We ran GLLB-SC in GPAW 26.7.0 on 15 crystals of space group R3m that contain selenium. What came out is the minimum direct gaps you see in the table. Before these runs, the structures had already been relaxed, using PBE+D3(BJ). Don't count the mean atomic mass as a result. It comes from the formula alone.

```
crystal,minimum direct gap (eV),mean atomic mass (u)
WSeS,2.130,98.3
Ga2SeS,1.977,62.6
MoSeS,1.938,69.0
MoSe2,1.856,84.6
MoTeSe,1.607,100.8
HfSeS,1.582,96.5
In2SeS,1.171,85.2
ZnSnSe2,1.163,85.5
Sb2TeSeS,0.894,96.4
Bi2Te2Se,0.852,150.4
BiAsTeSe2,0.849,113.9
Bi2TeSeS,0.495,131.3
Sb2TeSe2,0.459,105.8
Sb2Te2Se,0.350,115.5
BiSbSe3,0.251,113.5
```

Put the mean atomic mass next to the minimum direct gap. Mostly, when one goes up, the other goes down. Here's an exception. The mean atomic mass of WSeS, 98.3 u, is higher than the 85.2 u of In2SeS. Even so, the minimum direct gap of WSeS is larger: 2.130 eV, where In2SeS has 1.171 eV. Put Bi2Te2Se and BiSbSe3 side by side as well. Mean atomic mass: 150.4 u for Bi2Te2Se, 113.5 u for BiSbSe3. So Bi2Te2Se is the one with the higher mean atomic mass. Minimum direct gap: 0.852 eV for Bi2Te2Se, 0.251 eV for BiSbSe3. Here the minimum direct gap of Bi2Te2Se is the larger one. Split the table. The 4 crystals that contain antimony have a mean minimum direct gap of 0.488 eV. The others have 1.420 eV.